## Crystals of space group R-3m with their computed elastic constant C33, volume per atom and elastic constant C44

We calculated the elastic constant C33, volume per atom and elastic constant C44 for 13 crystals of space group R-3m using MACE-MPA-0 in MACE 0.3.16, and the results are gathered in the table.

```
crystal     C33 (GPa)  volume per atom (Å³)  C44 (GPa)
ScAlN2          469.8                 9.981        126
Sc5Ga2N7        415.4                10.941        105
Ti3N2           397.8                11.247         31
HfNb4C5         540.4                11.606        209
Hf2CO           385.6                12.195         93
Sc3Zn2InO8      243.9                12.493         55
TiPbN2          173.3                13.488         61
Li4AlCu2Ag       91.5                14.272         12
Pt3Ru2          436.8                15.001         63
TiMo3           332.0                15.870        105
NbMo3           376.4                16.283        133
AuSbTe2          76.6                28.068          5
Sb               41.3                32.368         15
```

Of all entries, Sb has the largest volume per atom (32.368 Å³) and ScAlN2 has the smallest volume per atom (9.981 Å³). Crystals with a higher elastic constant C33 tend to have a smaller volume per atom, though the trend has exceptions. The trend does not hold for Pt3Ru2 compared with Hf2CO. Although Pt3Ru2 has the higher elastic constant C33, 436.8 GPa against 385.6 GPa, its volume per atom of 15.001 Å³ is larger than the 12.195 Å³ of Hf2CO. If you separate out the 4 crystals that contain nitrogen, their mean volume per atom comes to 11.414 Å³. The remaining crystals have a mean of 17.573 Å³.